**Debye temperature and maximum zone-centre phonon frequency without LO shift in crystals that contain silicon**

The Debye temperature and maximum zone-centre phonon frequency without LO shift of 16 crystals that contain silicon were calculated with r2SCAN, using the unnamed code, and are collected in the table.

```
crystal     structure  elastic Debye temperature (K)  max. phonon at Γ, no LO shift (cm⁻¹)
TiSiO4           Cmmm                          973.6                                   874
Si5GeN8           I-4                          968.5                                   956
MgZnSi2O6          R3                          789.8                                   795
Si10GeC            Cm                          645.0                                   683
Mo2SiC          P-6m2                          638.2                                   595
NbSi3N4         Pm-3m                          607.0                                   520
Si7Ge           P-43m                          597.2                                   507
Si5Ge            P3m1                          580.7                                   506
ScGaSiGeO7         P1                          569.7                                  1075
HfTiSi4          F222                          566.4                                   403
NiRuSi2          P2_1                          548.8                                   439
HfTiSi2Ge2       F222                          481.8                                   368
RuSiGe         P4/nmm                          467.4                                   453
SiGe3           P-4m2                          420.3                                   403
TiNbSi           P3m1                          328.5                                   409
HfWSi            P3m1                          214.7                                   433
```

ScGaSiGeO7 has the highest maximum zone-centre phonon frequency without LO shift in the table (1075 cm⁻¹), and HfTiSi2Ge2 the lowest maximum zone-centre phonon frequency without LO shift (368 cm⁻¹). The data show a tendency for the maximum zone-centre phonon frequency without LO shift to be higher in crystals whose Debye temperature is higher. Si10GeC and ScGaSiGeO7 depart from this tendency. Si10GeC has the higher Debye temperature (645.0 K against 569.7 K), yet its maximum zone-centre phonon frequency without LO shift (683 cm⁻¹) is lower than that of ScGaSiGeO7 (1075 cm⁻¹).